**Fluorine-doped crystals, calculated distance to the site's neighbours and change in volume per atom**

Below are the calculated distance to the site's neighbours and change in volume per atom of 8 fluorine-doped crystals. All values were obtained with GFN1-xTB in tblite 0.8.0.

```
crystal  crystal structure                                                               defect  mean distance to neighbours (Å)  change in volume (%)
BN             zinc blende                                            F-doped, cell of 32 atoms                           1.8183                  4.37
TiO                  Pm-3m                                            F-doped, cell of 24 atoms                           2.3165                  2.30
Ti6CN5                C2/m                                            F-doped, cell of 24 atoms                           2.2290                  2.11
Ti4C3N               Pm-3m                                            F-doped, cell of 32 atoms                           2.2576                  1.11
RuO2                rutile                                            F-doped, cell of 24 atoms                           2.1123                  1.09
TiN                 I4/mmm  F-doped, +0.75% biaxial strain in the (001) plane, cell of 32 atoms                           2.2431                  1.01
TiC              rock salt                                            F-doped, cell of 54 atoms                           2.2398                  0.47
Ti2C                  R-3m                                            F-doped, cell of 36 atoms                           2.2054                  0.41
```

The largest change in volume per atom in the table belongs to F-doped BN, at 4.37 %. The smallest change in volume per atom belongs to F-doped Ti2C, at 0.41 %. No consistent relation between the distance to the site's neighbours and the change in volume per atom is apparent here.

Averaged over the 4 crystals that contain carbon, the change in volume per atom is 1.02 %, against 2.19 % for the rest. F-doped Ti6CN5 and F-doped TiC have nearly the same distance to the site's neighbours (2.2290 Å and 2.2398 Å), but their change in volume per atom differs clearly: 2.11 % against 0.47 %.